**Formation energy and volume per atom of crystals that contain manganese**

This entry covers 9 crystals that contain manganese. Their formation energy and volume per atom were calculated with PBE, using VASP. The mean atomic mass is given for reference. It follows from the formula alone.

| crystal | structure | mean atomic mass (u) | formation energy (eV/atom) | volume per atom (Å³) |
|---|---|---|---|---|
| Mn4CoNi2Pt | P4mm | 73.9 | −0.11 | 12.99 |
| MnZn4Be8 | I4/mmm | 29.9 | 0.13 | 10.56 |
| Mn2FeAs3 | Pm | 65.1 | −0.23 | 14.03 |
| LuMn6Ge2Sn4 | P6/mmm | 86.5 | −0.22 | 16.43 |
| DyMn4Ge8 | I4/mmm | 74.1 | −0.06 | 15.86 |
| Mn8Fe7Ni | Pm-3m | 55.6 | 0.12 | 11.26 |
| Mn6Zn3Ni4 | I-43m | 58.5 | 0.08 | 13.27 |
| MnFe2PdAs8 | P2/m | 72.7 | −0.25 | 16.30 |
| La2MnCo3Si4 | P-4m2 | 62.2 | −0.67 | 16.29 |

The volume per atom is largest for LuMn6Ge2Sn4, with 16.43 Å³. It is smallest for MnZn4Be8, with 10.56 Å³. Sorting by formation energy roughly sorts by volume per atom in the opposite direction. The match is not exact. LuMn6Ge2Sn4 and La2MnCo3Si4 do not fit the tendency. The formation energy is −0.22 eV/atom for LuMn6Ge2Sn4 and −0.67 eV/atom for La2MnCo3Si4. The volume per atom is 16.43 Å³ for LuMn6Ge2Sn4 and 16.29 Å³ for La2MnCo3Si4, so the volume per atom of LuMn6Ge2Sn4 is larger. The mean volume per atom is 12.51 Å³ for the 3 crystals that contain nickel. It is 14.91 Å³ for the remaining ones.

Calculations of this kind do not show whether all of these crystals can be made. Some exist only on paper.